Volume per atom and net spin moment per atom in a set of crystals that contain iridium

The table below gives the volume per atom and net spin moment per atom of 17 crystals that contain iridium, calculated with PBEsol in GPAW.

| crystal | structure | volume per atom (Å³) | net moment per atom (μB) |
|---|---|---|---|
| NbVIr2O8 | Pmmm | 10.66 | 0.05 |
| Co7Ir | Fmmm | 11.02 | 1.44 |
| Co5NiIr2 | C2/m | 11.54 | 1.12 |
| Co5Ir3 | Cmm2 | 11.89 | 0.86 |
| AlCo2Ir | Immm | 12.15 | 0.85 |
| Al3CoNiIr | P4mm | 12.24 | 0.08 |
| TiCoNiIr | Pmmm | 12.24 | 0.20 |
| CoIr | P-3m1 | 12.52 | 0.82 |
| AlCoCuIr | P3m1 | 12.58 | 0.29 |
| NbCoNiIr | Pmmm | 12.80 | 0.15 |
| Co3Ir3W2 | Amm2 | 12.96 | 0.15 |
| Fe2PtIr | P4/mmm | 13.11 | 0.00 |
| CoCuAgIr | P3m1 | 13.39 | 0.55 |
| Ir2Pb2O5 | P4/mmm | 13.65 | 0.17 |
| TaIr2MoSi2 | Pmc2_1 | 14.32 | 0.08 |
| YCo3Ir2 | P6/mmm | 14.77 | 0.84 |
| MnIrSb | half-Heusler | 18.22 | 1.00 |

Within this set, knowing the net spin moment per atom of a crystal says little about its volume per atom. The volume per atom ranges from 10.66 Å³ for NbVIr2O8 up to 18.22 Å³ for MnIrSb.